Crystals that contain indium and their elastic constant C12, elastic constant C44 and volume per atom

We consider 10 crystals that contain indium. Their elastic constant C12, elastic constant C44 and volume per atom were calculated with UPET 0.3.1 at the PET-OMat-S+D3(BJ) level and are listed below. These calculations do not determine whether every crystal listed can be made. Several exist only on paper.

```
crystal,structure,C12 (GPa),C44 (GPa),volume per atom (Å³)
Y2Sc3In2N7,R3m,107.9,95.39,12.530
YIn5N6,P-3m1,96.9,82.13,13.024
AlIn3S6,R3,72.2,22.70,20.739
InBSbP,P3m1,39.2,30.79,21.555
Ga2InAs3,P3m1,38.5,26.97,24.822
Ga4InSbAs4,R3m,38.1,27.91,25.244
InAgCl4,R-3m,36.9,17.76,23.511
In2SbAs,P3m1,32.9,15.15,31.786
InSe,P6_3mc,23.2,9.47,29.414
InTe,P-6m2,19.5,10.56,35.209
```

Y2Sc3In2N7 shows the highest elastic constant C12 in the table (107.9 GPa), while the lowest belongs to InTe (19.5 GPa). As the elastic constant C12 increases, the volume per atom mostly decreases. Not every pair follows this pattern. For Ga2InAs3 the elastic constant C12 is 38.5 GPa and for InAgCl4 it is 36.9 GPa, so Ga2InAs3 has the higher elastic constant C12, yet the volume per atom of Ga2InAs3, 24.822 Å³, is larger than the 23.511 Å³ of InAgCl4.